The table below lists the volume per atom and linear thermal expansion coefficient at 300 K of 7 crystals that contain selenium, all calculated with PET-OMAD-S in UPET.

```
crystal           volume per atom (Å³)  linear thermal expansion at 300 K (×10⁻⁶/K)
Li8Se3S (Pm-3m)                 16.871                                        28.89
Ba4Te3Se (Pm-3m)                40.355                                        18.27
Mg2SeS (P4/mmm)                 18.816                                        18.11
LaYSe2 (P4/mmm)                 25.185                                        15.56
HfSe (WC type)                  18.784                                         8.17
OsSe2 (Pa-3)                    17.416                                         7.86
IrAsSe (P2_13)                  17.484                                         6.68
```

No clear relation between the linear thermal expansion coefficient at 300 K and the volume per atom is apparent in this table. Comparing Ba4Te3Se with Mg2SeS is instructive here: their linear thermal expansion coefficient at 300 K differs only slightly, 18.27 ×10⁻⁶/K against 18.11 ×10⁻⁶/K, while their volume per atom is clearly different, 40.355 Å³ against 18.816 Å³. At 40.355 Å³, the volume per atom of Ba4Te3Se is largest among these crystals, and at 16.871 Å³, that of Li8Se3S is smallest.